Below you'll find lattice parameter a and formation energy for 12 crystals of space group P3m1 that contain molybdenum. These are calculated values (optB88-vdW, run in CP2K). The values for mean atomic mass follow from the formula alone and weren't calculated.

| crystal | a (Å) | mean atomic mass (u) | formation energy (eV/atom) |
|---|---|---|---|
| TaMoCN | 2.94 | 75.73 | -0.61 |
| MoSi3C4 | 3.10 | 28.53 | 0.02 |
| TaW2MoS8 | 3.24 | 75.09 | -1.11 |
| MoSeS | 3.30 | 68.99 | -0.61 |
| TiMoSeS3 | 3.31 | 53.16 | -1.13 |
| Mo3Se5S | 3.35 | 79.42 | -0.48 |
| Mo2TeSe3 | 3.41 | 92.74 | -0.51 |
| NbMoTeSe3 | 3.48 | 92.23 | -0.60 |
| HfMoTeSe3 | 3.55 | 106.49 | -0.73 |
| Zr2MoSnS8 | 3.61 | 54.47 | -1.17 |
| TaVMo | 4.40 | 109.28 | -0.07 |
| TaNbMo | 4.56 | 123.27 | -0.09 |

There is a general tendency for the lattice parameter a to be larger where the mean atomic mass is higher, with some exceptions. It doesn't hold for TaMoCN and TiMoSeS3. With 75.73 u against 53.16 u, TaMoCN has the higher mean atomic mass of the two, yet its lattice parameter a (2.94 Å) is smaller than that of TiMoSeS3 (3.31 Å). A further case is Mo3Se5S versus Zr2MoSnS8: with 79.42 u against 54.47 u, Mo3Se5S has a higher mean atomic mass, but with 3.35 Å against 3.61 Å, its lattice parameter a is smaller.